### Energy above the bulk and mean nearest-neighbour distance for single layers

I computed energy above the bulk and mean nearest-neighbour distance for 10 single layers with PET-MAD-S 1.6+D3(BJ), using UPET. The results are in the table.

```json
[
  {"crystal": "V2MoSiO10", "energy above the bulk (J/m²)": 0.57, "mean nearest-neighbour distance (Å)": 1.658},
  {"crystal": "GaInO2", "energy above the bulk (J/m²)": 0.59, "mean nearest-neighbour distance (Å)": 2.023},
  {"crystal": "PdPt3S8", "energy above the bulk (J/m²)": 0.48, "mean nearest-neighbour distance (Å)": 2.387},
  {"crystal": "W2MoS6", "energy above the bulk (J/m²)": 0.50, "mean nearest-neighbour distance (Å)": 2.406},
  {"crystal": "W3TeS5", "energy above the bulk (J/m²)": 0.45, "mean nearest-neighbour distance (Å)": 2.440},
  {"crystal": "W2Se3S", "energy above the bulk (J/m²)": 0.44, "mean nearest-neighbour distance (Å)": 2.465},
  {"crystal": "Hf3TiS8", "energy above the bulk (J/m²)": 0.37, "mean nearest-neighbour distance (Å)": 2.482},
  {"crystal": "Sn4SeS7", "energy above the bulk (J/m²)": 0.29, "mean nearest-neighbour distance (Å)": 2.579},
  {"crystal": "LuYCl6", "energy above the bulk (J/m²)": 0.16, "mean nearest-neighbour distance (Å)": 2.599},
  {"crystal": "In2Te5", "energy above the bulk (J/m²)": 0.31, "mean nearest-neighbour distance (Å)": 2.814}
]
```

A larger mean nearest-neighbour distance tends to go with a lower energy above the bulk, though not in every case. One exception: GaInO2 has a larger mean nearest-neighbour distance than V2MoSiO10, 2.023 Å against 1.658 Å, but its energy above the bulk is higher, 0.59 J/m² against 0.57 J/m².